Below are the mean nearest-neighbour distance, density of states near the Fermi level and net spin moment per atom of 8 crystals of the CsCl type that contain cobalt. The values come from LDA calculations done in GPAW 26.7.0, not from measurement. The mean atomic mass is not a result of the calculations. It follows directly from the formula.

```
crystal  mean atomic mass (u)  mean nearest-neighbour distance (Å)  DOS within 0.2 eV of the Fermi level (states/eV per atom)  net moment per atom (μB)
CoSn                    88.82                               2.6544                                                       1.06                      0.20
ZnCo                    62.16                               2.4226                                                       1.44                      0.28
NbCo                    75.92                               2.5990                                                       1.69                      0.00
CoMo                    77.44                               2.5373                                                       2.01                      0.63
CoCu                    61.24                               2.3921                                                       0.80                      0.70
TiCo                    53.40                               2.5149                                                       1.32                      0.00
MnCo                    56.94                               2.4061                                                       1.04                      1.94
CoRu                    80.00                               2.4775                                                       1.77                      0.70
```

In most cases, the crystal with the larger mean nearest-neighbour distance has the smaller net spin moment per atom. Against the tendency, the net spin moment per atom of CoSn is larger than that of TiCo (0.20 μB against 0.00 μB), even though CoSn has the larger mean nearest-neighbour distance (2.6544 Å against 2.5149 Å). At the top of the range in mean nearest-neighbour distance sits CoSn with 2.6544 Å, and at the bottom CoCu with 2.3921 Å.